Calculated Drude plasma energy and Fermi velocity: crystals of two elements

Calculations with PBE in SIESTA gave Drude plasma energy and Fermi velocity for 6 crystals of two elements. The table collects the results. Before these calculations, all structures were relaxed with PBEsol. The mean atomic mass is not a calculated result. It follows from the formula.

```
crystal  structure  Drude plasma energy (eV)  mean atomic mass (u)  mean Fermi velocity (×10⁵ m/s)
IrRu          R-3m                     9.941                 146.6                             7.1
ScS      rock salt                     6.840                  38.5                             7.6
HfN      rock salt                     9.403                  96.2                            11.1
Y2C           R-3m                     2.602                  63.3                             2.3
SrHg     CsCl type                     5.108                 144.1                             6.5
TaMo     CsCl type                     8.205                 138.4                             8.1
```

The Fermi velocity is highest for HfN (11.1 ×10⁵ m/s). It is lowest for Y2C (2.3 ×10⁵ m/s). The table shows a tendency. As the Drude plasma energy grows, the Fermi velocity mostly grows as well. Compare IrRu with TaMo. The Drude plasma energy of IrRu is higher: 9.941 eV against 8.205 eV. The Fermi velocity of IrRu is lower: 7.1 ×10⁵ m/s against 8.1 ×10⁵ m/s.